PBEsol calculations in VASP 6.6.1 give the density of states near the Fermi level and distance to the site's neighbours shown below for 10 point defects in crystals that contain platinum.

| crystal | crystal structure | defect | DOS within 0.4 eV of the Fermi level (states/eV per atom) | mean distance to neighbours (Å) |
|---|---|---|---|---|
| PdPt2IrSi4 | Pm | 6.25% Ge | 0.233 | 2.62 |
| PtSi | Pnma | 6.25% Sb | 0.262 | 2.75 |
| PdPt3Si4 | Pm | Zn-doped, cell of 32 atoms | 0.273 | 2.66 |
| CoNi2PtSi4 | Pm | 6.25% Ga | 0.298 | 2.50 |
| PtBiTe | P2_13 | Cl-doped, cell of 24 atoms | 0.435 | 2.81 |
| TiPt3 | Cmmm | 25% Zr, −0.5% biaxial strain in the (110) plane | 0.469 | 2.79 |
| CuPt | R-3m | Au-doped, cell of 32 atoms | 0.496 | 2.69 |
| ZnAu5Pt6 | P-6m2 | 20% Ag | 0.504 | 2.81 |
| HfCoPt6 | P4/mmm | Au-doped, cell of 32 atoms | 0.965 | 2.80 |
| Nb3Pt | Pm-3n | Zr-doped, cell of 32 atoms | 1.008 | 3.01 |

Values of distance to the site's neighbours run from 2.50 Å (CoNi2PtSi4 with 6.25% Ga) up to 3.01 Å (Zr-doped Nb3Pt). A larger distance to the site's neighbours mostly goes with a higher density of states near the Fermi level. Compared with CoNi2PtSi4 with 6.25% Ga, PtSi with 6.25% Sb has a larger distance to the site's neighbours (2.75 Å, 2.50 Å) and still a lower density of states near the Fermi level (0.262 states/eV per atom, 0.298 states/eV per atom). With almost equal distances to the site's neighbours of 2.79 Å and 2.80 Å, TiPt3 with 25% Zr and Au-doped HfCoPt6 still differ clearly in density of states near the Fermi level: 0.469 states/eV per atom against 0.965 states/eV per atom. For the 4 entries that contain silicon, the mean distance to the site's neighbours comes to 2.63 Å, compared with 2.82 Å for the rest.